For 16 crystals of three elements, the Fermi velocity and density of states near the Fermi level were calculated with PBE. The calculations were run in FLEUR, and the results are collected in the table below. The crystal structures had been relaxed with PBEsol before these calculations. The mean atomic mass is determined by the formula and does not depend on the calculations.

```
crystal,mean Fermi velocity (×10⁵ m/s),DOS within 0.2 eV of the Fermi level (states/eV per atom),mean atomic mass (u)
In2AsN (R3m),3.8,0.18,79.64
Nb2CN (R-3m),7.2,0.31,52.96
LiPd2Sn (Heusler),8.8,0.39,84.62
Nb2CuRu (P4mm),3.5,0.66,87.61
TaWC2 (Imm2),3.4,0.57,97.20
TaNbC2 (P-4m2),6.1,0.42,74.47
ZrCrSb2 (P-3m1),3.6,0.62,96.69
TiNbGe (P3m1),3.0,0.77,71.13
La2CF (R-3m),5.6,0.37,77.21
Nb2CO (R-3m),7.3,0.29,53.46
KErH2 (P-3m1),0.5,3.26,52.09
HfMoN (P3m1),5.8,0.31,96.15
TiAgRu2 (I-4m2),2.6,1.01,89.47
Fe2CoPt (I4/mmm),3.2,1.01,91.43
CdPdO2 (P4/mmm),3.5,0.43,62.71
TaNbMo2 (Pmmm),6.9,0.64,116.44
```

In general, the density of states near the Fermi level falls as the Fermi velocity rises, though not in every case. LiPd2Sn and In2AsN run against this tendency. LiPd2Sn has the higher Fermi velocity (8.8 ×10⁵ m/s against 3.8 ×10⁵ m/s), yet its density of states near the Fermi level is higher (0.39 states/eV per atom against 0.18 states/eV per atom). The density of states near the Fermi level ranges from 0.18 states/eV per atom for In2AsN to 3.26 states/eV per atom for KErH2.